I used VASP with PBEsol to calculate the formation energy and minimum optical phonon frequency for 13 crystals that contain zinc. The table gives the values I obtained. I did not calculate the mean atomic mass, since it can be worked out from the chemical formula alone.

<table>
<tr><th>crystal</th><th>formation energy (eV/atom)</th><th>min. optical phonon at Γ (cm⁻¹)</th><th>mean atomic mass (u)</th></tr>
<tr><td>Zn2CdTe3 (I-4m2)</td><td>-0.383</td><td>32.01</td><td>104.33</td></tr>
<tr><td>Zn3Au (P-6m2)</td><td>-0.079</td><td>67.48</td><td>98.28</td></tr>
<tr><td>ScZnSb (half-Heusler)</td><td>-0.207</td><td>127.42</td><td>77.37</td></tr>
<tr><td>ZnWN2 (P6_3/mmc)</td><td>-0.427</td><td>49.81</td><td>69.31</td></tr>
<tr><td>MgZnSe2 (P-6m2)</td><td>-0.809</td><td>-101.71</td><td>61.91</td></tr>
<tr><td>NaZn2Ge2 (I4/mmm)</td><td>-0.094</td><td>47.67</td><td>59.80</td></tr>
<tr><td>Mg6ZnSe7 (R-3m)</td><td>-1.135</td><td>39.45</td><td>54.57</td></tr>
<tr><td>ZnGeN2 (P2_1/c)</td><td>-0.260</td><td>99.16</td><td>41.51</td></tr>
<tr><td>ZnO (P6_3mc)</td><td>-1.485</td><td>72.53</td><td>40.69</td></tr>
<tr><td>ZnAl2 (CdI2 type)</td><td>0.011</td><td>93.08</td><td>39.78</td></tr>
<tr><td>HfZnSi2O7 (C2)</td><td>-2.824</td><td>27.54</td><td>37.46</td></tr>
<tr><td>ZnBeO2 (C2/m)</td><td>-1.816</td><td>-381.90</td><td>26.60</td></tr>
<tr><td>LiZnF3 (Pnma)</td><td>-2.545</td><td>-55.69</td><td>25.86</td></tr>
</table>

Of all the crystals in the table, ScZnSb has the highest minimum optical phonon frequency (127.42 cm⁻¹) and ZnBeO2 the lowest (-381.90 cm⁻¹). As far as I can see, the formation energy tends to be higher where the minimum optical phonon frequency is higher, with some exceptions. For ZnO and Zn2CdTe3, the relation is reversed. The minimum optical phonon frequency of ZnO is higher (72.53 cm⁻¹ against 32.01 cm⁻¹), but its formation energy is lower (-1.485 eV/atom against -0.383 eV/atom). If I only take the 3 crystals that contain oxygen, the mean minimum optical phonon frequency is -93.94 cm⁻¹. The other crystals give a mean of 39.87 cm⁻¹.

Where the table gives a negative phonon frequency, the frequency is really imaginary. I take this to mean that the structure is not stable in this form.